**Point defects in crystals that contain magnesium and their gap between filled and empty levels and maximum shift of a host atom**

Below are 9 point defects in crystals that contain magnesium. Their gap between filled and empty levels and maximum shift of a host atom were calculated with r2SCAN+D3(BJ). The program was the unnamed code.

| crystal | crystal structure | defect | gap between filled and empty levels (eV) | max. shift of a host atom (Å) |
|---|---|---|---|---|
| MgCl2 | CdI2 type | Li interstitial, +1% biaxial strain in the (0001) plane, cell of 28 atoms | 0.000 | 0.3 |
| Mg2Al3GaO8 | R-3m | Al vacancy, cell of 27 atoms | 0.000 | 0.3 |
| MgZn4Te5 | R3m | Zn vacancy (site 3 of 4), cell of 29 atoms | 0.000 | 0.1 |
| Mg2SiO4 | spinel | Mg vacancy, cell of 55 atoms | 0.000 | 0.1 |
| Ba3MgTaNbO9 | P3m1 | Ba vacancy (site 1 of 3), cell of 29 atoms | 0.000 | 0.2 |
| KMgScN2 | P-4m2 | Mg vacancy, cell of 39 atoms | 0.000 | 0.3 |
| MgSnO2 | Pm | Mg vacancy (site 1 of 3), cell of 23 atoms | 1.245 | 1.1 |
| MgZnO2 | P3m1 | Mg interstitial, +2% biaxial strain in the (0001) plane, cell of 37 atoms | 1.252 | 1.2 |
| MgZnCd2S4 | P3m1 | S vacancy (next to 1 Mg and 3 Zn), cell of 31 atoms | 1.640 | 0.8 |

Crystals with a larger maximum shift of a host atom mostly have a larger gap between filled and empty levels as well. Compare the Mg vacancy in MgSnO2 with the S vacancy in MgZnCd2S4. The Mg vacancy in MgSnO2 has a maximum shift of a host atom of 1.1 Å, the S vacancy in MgZnCd2S4 one of 0.8 Å. Still, the Mg vacancy in MgSnO2 has a smaller gap between filled and empty levels, with 1.245 eV against 1.640 eV.